### Calculated volume per atom and formation energy for crystals that contain tin

We look at 12 crystals that contain tin. Their volume per atom and formation energy were calculated with PBEsol. The code was Quantum ESPRESSO. The mean atomic mass is not a calculated result. It follows from the formula.

```
crystal     structure  mean atomic mass (u)  volume per atom (Å³)  formation energy (eV/atom)
Ni3Ag3Sn2        Pmm2                    92                  15.2                       0.035
GeSn2Te2Se      P-3m1                   107                  27.6                      −0.271
ScZnAlSnN4         Pm                    39                  12.8                      −0.786
Si3Ge5Sn2          C2                    68                  23.8                       0.037
BaSn2PbO6        Pmm2                    68                  13.9                      −1.876
In2AuSn2         I4mm                   133                  23.9                      −0.050
Ag3Au3Sn2         R3m                   144                  18.4                      −0.024
Hf2SiSnO8       I-4m2                    53                  11.9                      −2.844
VSn2           P6_222                    96                  19.1                       0.068
TiSnO4         Pmn2_1                    38                  11.3                      −2.418
Si3Ge6Sn5         R3m                    80                  26.2                       0.084
Ni2AgSn         F-43m                    86                  14.3                       0.072
```

Compare volume per atom and mean atomic mass. In most cases, the crystal with the larger volume per atom also has the higher mean atomic mass. The tendency does not hold for Si3Ge6Sn5 and Ag3Au3Sn2. The volume per atom is 26.2 Å³ for Si3Ge6Sn5 and 18.4 Å³ for Ag3Au3Sn2. The mean atomic mass is 80 u for Si3Ge6Sn5 and 144 u for Ag3Au3Sn2, so lower for Si3Ge6Sn5.

For the 3 crystals that contain germanium, the mean volume per atom comes to 25.9 Å³. For all other crystals, it comes to 15.6 Å³. Compare Si3Ge5Sn2 and In2AuSn2. The volume per atom is almost equal (23.8 Å³, 23.9 Å³). The mean atomic mass is not (68 u, 133 u). The largest volume per atom in the table belongs to GeSn2Te2Se. The smallest belongs to TiSnO4.

Not all of these crystals need to exist in practice. Calculations like these do not settle that, and some are only on paper.